## Density and volume per atom for a set of crystals that contain indium

The table below gives the calculated density and volume per atom of 12 crystals that contain indium, obtained with r2SCAN in the unnamed plane-wave code.

| crystal | structure | density (g/cm³) | volume per atom (Å³) |
|---|---|---|---|
| Sc3GaIn2N6 | C2/m | 6.2 | 11.5 |
| Y2Al2InN5 | R3m | 5.9 | 11.7 |
| Al2GaInN4 | P1 | 5.2 | 11.8 |
| AlIn3N4 | Cm | 6.3 | 14.2 |
| MnInAgPd | F-43m | 9.4 | 17.0 |
| Ti12GaIn2Sn | P-6m2 | 5.9 | 17.5 |
| InCu | P4/nmm | 8.3 | 17.9 |
| KIn9Co2 | P6/mmm | 7.0 | 23.4 |
| AlIn3 | I4/mmm | 6.4 | 24.0 |
| ScAlGa4In2Se12 | P1 | 5.2 | 24.3 |
| InSb | P4/mmm | 7.2 | 27.2 |
| AlInSbAs | Pmm2 | 4.9 | 28.7 |

At the top end, MnInAgPd reaches a density of 9.4 g/cm³, and at the bottom end AlInSbAs has 4.9 g/cm³. Across these crystals, the density shows no clear trend with the volume per atom. The relation used is simple: mean atomic mass over volume per atom gives the density, and with u and Å³ a factor of 1.6605 converts it to g/cm³. The 6 crystals that contain aluminium have a mean density of 5.7 g/cm³, against 7.3 g/cm³ for the rest.